# Point defects in crystals that contain niobium, with calculated distance to the site's neighbours and change in volume per atom

Calculations with LDA in the unnamed plane-wave code gave the distance to the site's neighbours and change in volume per atom of 12 point defects in crystals that contain niobium, which are collected in the table.

```
crystal    crystal structure                                                               defect  mean distance to neighbours (Å)  change in volume (%)
Ta3NbO10                  Pm                                                                 5% F                            2.049                  0.73
LiNbO3                   R3c                                                              12.5% K                            2.468                  3.20
Hf2TiNbO8               C2/m                                                              12.5% F                            2.153                 -0.13
Nb3Sb               P4_2/mmc  Zr-doped, −2.4% biaxial strain in the (001) plane, cell of 32 atoms                            3.019                  0.46
Nb3In                  Pm-3n                                           Pb-doped, cell of 32 atoms                            2.943                  0.36
NbN                  WC type                                                               25% Zn                            2.227                 -1.40
NbCr2            cubic Laves                                            V-doped, cell of 24 atoms                            2.820                 -1.26
LaYNb2O8                  C2                                           Mo-doped, cell of 24 atoms                            1.859                 -0.23
Li2NbBiO6                R-3                                                               25% Sn                            2.051                 -0.63
TaNbC2                 P-6m2                                           Mo-doped, cell of 36 atoms                            2.209                 -0.59
Ti2NbVO8                  Cm                                           Co-doped, cell of 36 atoms                            2.018                 -0.56
LiNbO2              P6_3/mmc                                            F-doped, cell of 32 atoms                            2.185                  0.86
```

The distance to the site's neighbours ranges from 1.859 Å for Mo-doped LaYNb2O8 to 3.019 Å for Zr-doped Nb3Sb. The values of the distance to the site's neighbours and of the change in volume per atom appear unrelated in this table. With a distance to the site's neighbours of 2.227 Å, NbN with 25% Zn is close to F-doped LiNbO2 (2.185 Å). The change in volume per atom of the two is nonetheless quite different, -1.40 % for NbN with 25% Zn and 0.86 % for F-doped LiNbO2.